### Calculated values of density of states near the Fermi level and distance to the site's neighbours for point defects in crystals that contain vanadium

The table reports density of states near the Fermi level and distance to the site's neighbours for 15 point defects in crystals that contain vanadium. These values were not measured but calculated, with PBEsol in the unnamed code.

```
crystal   crystal structure                      defect  DOS within 0.4 eV of the Fermi level (states/eV per atom)  mean distance to neighbours (Å)
V3Sn                  Pm-3n                    4.17% Mo                                                       1.32                            2.858
V3Pd                  Pm-3n                    16.7% Mo                                                       1.28                            2.784
V3Pt                  Pm-3n                    4.17% Hf                                                       1.20                            2.833
V3Si                  Pm-3n                    16.7% Cr                                                       1.11                            2.676
V3Cu2                I4/mmm  Ni-doped, cell of 25 atoms                                                       0.79                            2.669
Ti3VSi4                Pmmm  Hf-doped, cell of 32 atoms                                                       0.64                            2.788
V5S4                   I4/m  Se-doped, cell of 27 atoms                                                       0.62                            2.476
V2ZnO4             I4_1/amd  Mn-doped, cell of 28 atoms                                                       0.59                            2.032
V3Al2WC2               P3m1  Nb-doped, cell of 32 atoms                                                       0.55                            2.118
VO2                P4_2/mnm   S-doped, cell of 24 atoms                                                       0.54                            2.227
VMoB4                  Pmmm   W-doped, cell of 24 atoms                                                       0.46                            2.364
TaNbVN3                 P-6                     16.7% S                                                       0.40                            2.316
NbVO4                  Imm2                     12.5% N                                                       0.35                            1.796
Ta3V3B4                P2/m                     12.5% N                                                       0.33                            2.158
Mg2VO4               spinel   P-doped, cell of 28 atoms                                                       0.29                            2.032
```

A broad positive relation between density of states near the Fermi level and distance to the site's neighbours is seen: the crystals with a higher density of states near the Fermi level mostly show a larger distance to the site's neighbours. One deviation is seen for Mn-doped V2ZnO4 compared with TaNbVN3 with 16.7% S: the density of states near the Fermi level is higher for Mn-doped V2ZnO4 (0.59 states/eV per atom) than for TaNbVN3 with 16.7% S (0.40 states/eV per atom), whereas the distance to the site's neighbours of Mn-doped V2ZnO4 (2.032 Å) is smaller than that of TaNbVN3 with 16.7% S (2.316 Å). A further exception is given by V3Si with 16.7% Cr and Hf-doped Ti3VSi4: V3Si with 16.7% Cr has the higher density of states near the Fermi level (1.11 states/eV per atom against 0.64 states/eV per atom), yet its distance to the site's neighbours of 2.676 Å is smaller than that of Hf-doped Ti3VSi4 (2.788 Å). The 4 crystals that contain oxygen have a mean distance to the site's neighbours of 2.022 Å, compared with 2.549 Å for the remaining crystals. The distance to the site's neighbours is largest for V3Sn with 4.17% Mo (2.858 Å) and smallest for NbVO4 with 12.5% N (1.796 Å).